The following table gathers 8 crystals that contain lead, together with their effective electron mass, minimum direct gap and formation energy as calculated at the rev-vdW-DF2 level in VASP.

| crystal | electron mass (mₑ) | minimum direct gap (eV) | formation energy (eV/atom) |
|---|---|---|---|
| ScTaPb2O6 (Pmm2) | 0.329 | 2.7 | −2.5558 |
| ZnPb2F6 (Immm) | 0.627 | 3.9 | −2.3663 |
| MgPb2S3 (P-3m1) | 0.283 | 0.9 | −0.9397 |
| BePbF4 (Pnma) | 0.806 | 5.2 | −2.9009 |
| Pb2OF2 (C2/m) | 0.510 | 2.9 | −1.9263 |
| Ag2PbPI (P3m1) | 0.152 | 0.7 | −0.1454 |
| Pb4Bi4Te5Se5 (Pm) | 0.148 | 0.5 | −0.3666 |
| Sn7PbO8 (Cm) | 0.369 | 1.3 | −1.3179 |

- The formation energy is highest for Ag2PbPI, at −0.1454 eV/atom, and lowest for BePbF4, at −2.9009 eV/atom.
- Crystals with a larger minimum direct gap tend to have a lower formation energy.
- Not every pair follows the trend. Compare ZnPb2F6 and ScTaPb2O6: the minimum direct gap is 3.9 eV for ZnPb2F6 and 2.7 eV for ScTaPb2O6, while the formation energy is −2.3663 eV/atom and −2.5558 eV/atom, so here the formation energy is higher for the crystal whose minimum direct gap is larger.
- Grouping the crystals gives the following means for the formation energy: −2.3978 eV/atom for the 3 that contain fluorine, and −1.0651 eV/atom for the remainder.